The table lists the maximum zone-centre phonon frequency without LO shift and mean nearest-neighbour distance of 17 crystals of the Cu3Au type, calculated with PBEsol in VASP 6.6.1.

```json
[
  {"crystal": "GaCu3", "max. phonon at Γ, no LO shift (cm⁻¹)": 235.34, "mean nearest-neighbour distance (Å)": 2.573},
  {"crystal": "Co3Au", "max. phonon at Γ, no LO shift (cm⁻¹)": 238.29, "mean nearest-neighbour distance (Å)": 2.575},
  {"crystal": "InNi3", "max. phonon at Γ, no LO shift (cm⁻¹)": 256.51, "mean nearest-neighbour distance (Å)": 2.605},
  {"crystal": "MnAl3", "max. phonon at Γ, no LO shift (cm⁻¹)": 385.02, "mean nearest-neighbour distance (Å)": 2.698},
  {"crystal": "FePd3", "max. phonon at Γ, no LO shift (cm⁻¹)": 224.53, "mean nearest-neighbour distance (Å)": 2.705},
  {"crystal": "TaRh3", "max. phonon at Γ, no LO shift (cm⁻¹)": 227.97, "mean nearest-neighbour distance (Å)": 2.720},
  {"crystal": "AgPt3", "max. phonon at Γ, no LO shift (cm⁻¹)": 205.51, "mean nearest-neighbour distance (Å)": 2.784},
  {"crystal": "LiAu3", "max. phonon at Γ, no LO shift (cm⁻¹)": 303.58, "mean nearest-neighbour distance (Å)": 2.817},
  {"crystal": "LiAl3", "max. phonon at Γ, no LO shift (cm⁻¹)": 368.28, "mean nearest-neighbour distance (Å)": 2.830},
  {"crystal": "NbW3", "max. phonon at Γ, no LO shift (cm⁻¹)": 227.00, "mean nearest-neighbour distance (Å)": 2.858},
  {"crystal": "TaW3", "max. phonon at Γ, no LO shift (cm⁻¹)": 197.38, "mean nearest-neighbour distance (Å)": 2.860},
  {"crystal": "ZrGa3", "max. phonon at Γ, no LO shift (cm⁻¹)": 228.34, "mean nearest-neighbour distance (Å)": 2.875},
  {"crystal": "Hf3Ag", "max. phonon at Γ, no LO shift (cm⁻¹)": 161.28, "mean nearest-neighbour distance (Å)": 3.040},
  {"crystal": "LiHg3", "max. phonon at Γ, no LO shift (cm⁻¹)": 194.22, "mean nearest-neighbour distance (Å)": 3.083},
  {"crystal": "MgSn3", "max. phonon at Γ, no LO shift (cm⁻¹)": 151.44, "mean nearest-neighbour distance (Å)": 3.279},
  {"crystal": "BaSn3", "max. phonon at Γ, no LO shift (cm⁻¹)": 138.19, "mean nearest-neighbour distance (Å)": 3.453},
  {"crystal": "La3Mg", "max. phonon at Γ, no LO shift (cm⁻¹)": 175.10, "mean nearest-neighbour distance (Å)": 3.553}
]
```

Crystals with a higher maximum zone-centre phonon frequency without LO shift tend to have a smaller mean nearest-neighbour distance. A departure from this pattern appears for LiAl3 and GaCu3. The maximum zone-centre phonon frequency without LO shift is higher for LiAl3 (368.28 cm⁻¹) than for GaCu3 (235.34 cm⁻¹), yet the mean nearest-neighbour distance is larger for LiAl3 (2.830 Å) than for GaCu3 (2.573 Å). Across the table, the mean nearest-neighbour distance spans from 2.573 Å for GaCu3 up to 3.553 Å for La3Mg.